Films that contain arsenic, density of states near the Fermi level and work function from calculation

This table gives density of states near the Fermi level and work function for 10 films that contain arsenic, all values calculated with PBEsol in GPAW.

\begin{tabular}{lrrrr}
\hline
crystal & crystal structure & film & DOS within 0.2 eV of the Fermi level (states/eV per atom) & work function (eV) \\
\hline
In2WMoAs2(100) & C2/m & 14.0 Å & 0.7 & 4.17 \\
CdSnAs2(11-20) & R-3m & 8.0 Å & 0.4 & 4.69 \\
CdSnAsP(11-20) & R3m & 6.4 Å & 0.3 & 5.07 \\
VMnAs(100) & P4/nmm & 7.1 Å & 0.9 & 4.39 \\
Mo2As2O(0001) & R-3m & 12.6 Å & 0.9 & 4.81 \\
SrPd2As2(100) & P4/nmm & 8.8 Å & 0.5 & 3.97 \\
YAs(001) & rock salt & 5.7 Å & 0.0 & 3.83 \\
HfAs(11-20) & P6\_3/mmc & 7.5 Å & 0.5 & 4.19 \\
Sr4AuAsC2(001) & – & 10 Å, As at the surface & 0.9 & 2.76 \\
CaCo2AsP(101) & – & 7 Å, P at the surface & 0.6 & 4.51 \\
\hline
\end{tabular}

Density of states near the Fermi level and work function are not clearly related in these crystals.